The following table holds calculated density and Fermi velocity for 11 crystals that contain silver. The calculations used PBEsol and were run in VASP. Unlike the other columns, the mean atomic mass is taken from the formula, not from the calculations.

```
crystal      structure  density (g/cm³)  mean atomic mass (u)  mean Fermi velocity (×10⁵ m/s)
AgHgBr2            R3m            5.956                 117.1                             2.5
NiAgAsCl           R3m            6.633                  69.2                             2.8
Co2CuAg          P-6m2            9.697                  72.3                             3.1
TiAlAgRu         I-4m2            7.950                  70.9                             3.4
Cu2AgIr           Pmm2           13.018                 106.8                             3.7
CoAg2Sn          F-43m           10.185                  98.3                             4.3
Cu2AgIr         P4/mmm           13.366                 106.8                             5.0
InCu2Ag          P-3m1            9.270                  87.4                             9.6
LiAgPtSn         F-43m           10.895                 107.2                            10.4
Ag2Pb     antifluorite            9.905                 141.0                            10.4
Ag2Au        CdI2 type           13.667                 137.6                            13.1
```

On the whole, a higher density goes with a higher Fermi velocity. Compare Cu2AgIr (Pmm2) and InCu2Ag: the first has the higher density, 13.018 g/cm³ against 9.270 g/cm³, but its Fermi velocity is lower, 3.7 ×10⁵ m/s against 9.6 ×10⁵ m/s. With 13.667 g/cm³, Ag2Au has the highest density of all, while the density of AgHgBr2, 5.956 g/cm³, is the lowest in the table.